Below are 12 point defects in crystals that contain gallium, each with its maximum gap near the Fermi level and substitution energy as calculated with r2SCAN in VASP.

```
crystal,crystal structure,defect,max. gap near the Fermi level (eV),substitution energy (eV)
GaInP2,Cm,"Se-doped, cell of 36 atoms",0.43,0.71
Ga2In6As7P,Pm,"Zn-doped, cell of 32 atoms",0.35,0.77
AlGaIn2Sb3As,Cm,"Hg-doped, cell of 32 atoms",0.22,1.09
GaIn2AsP2,Cm,"Hg-doped, cell of 36 atoms",0.72,1.68
GaInN2,Cm,"Sn-doped, cell of 36 atoms",0.58,1.87
Ga2TeS2,I4_1md,"Ge-doped, cell of 30 atoms",0.84,2.02
AlGa5P6,C222,"Si-doped, cell of 24 atoms",1.48,2.03
Ga2Se3,I4_1md,"Sb-doped, cell of 40 atoms",1.43,2.07
GaBiTeO6,P312,"Ge-doped, cell of 54 atoms",2.62,2.35
MgGa2O4,Imma,"Zn-doped, cell of 56 atoms",3.27,3.39
ZnAlGaS4,I-4,"B-doped, cell of 35 atoms",3.39,4.09
LaGaO3,R-3c,"Hg-doped, cell of 30 atoms",2.91,7.04
```

Where the maximum gap near the Fermi level is larger, the substitution energy is mostly higher too. Counter to this tendency, the substitution energy of Se-doped GaInP2 (0.71 eV) is lower than that of Hg-doped AlGaIn2Sb3As (1.09 eV), even though the maximum gap near the Fermi level of Se-doped GaInP2 is larger (0.43 eV vs 0.22 eV). The 3 crystals that contain oxygen have a mean substitution energy of 4.26 eV, the others a mean of 1.81 eV. Defect energies here are for neutral defects, with the pure elements as the reference for added or removed atoms.